Table of minimum direct gap and volume per atom, calculated with HSE06 in VASP, covering 12 crystals that contain arsenic. Unlike the other columns, the mean atomic mass follows from the formula alone.

| crystal | structure | minimum direct gap (eV) | volume per atom (Å³) | mean atomic mass (u) |
|---|---|---|---|---|
| MgHgSn2As4 | I-4 | 0.43 | 27.946 | 95.3 |
| Ga2CdSnAs4 | I-42m | 0.57 | 25.511 | 83.8 |
| RbMg4As2P | P4/mmm | 2.05 | 25.449 | 45.4 |
| CdGeAs2 | I-42d | 0.48 | 25.310 | 83.7 |
| GaInAsP | Pmm2 | 1.13 | 24.158 | 72.6 |
| AgPbAsS3 | P2_1/c | 2.06 | 24.120 | 81.0 |
| ZnSnAsP | I2_12_12_1 | 1.18 | 24.041 | 72.5 |
| GaAs | wurtzite | 1.34 | 22.858 | 72.3 |
| CuAg5As2S8 | C2 | 1.62 | 22.127 | 63.1 |
| Al2BAs3 | Imm2 | 1.78 | 19.495 | 48.3 |
| MgBe2As2 | P-3m1 | 3.22 | 15.767 | 38.4 |
| Ba2BiAsO6 | Fm-3m | 3.96 | 14.380 | 65.5 |

- The minimum direct gap broadly runs against the mean atomic mass: a higher mean atomic mass usually comes with a smaller minimum direct gap.
- Against the trend, AgPbAsS3 has a minimum direct gap of 2.06 eV, larger than the 1.34 eV of GaAs, even though its mean atomic mass of 81.0 u is higher than the 72.3 u of GaAs.
- Ba2BiAsO6 and RbMg4As2P also go against the trend. Ba2BiAsO6 has the higher mean atomic mass (65.5 u against 45.4 u), yet its minimum direct gap is larger (3.96 eV against 2.05 eV).
- Ba2BiAsO6 has the largest minimum direct gap, at 3.96 eV. MgHgSn2As4 has the smallest, at 0.43 eV.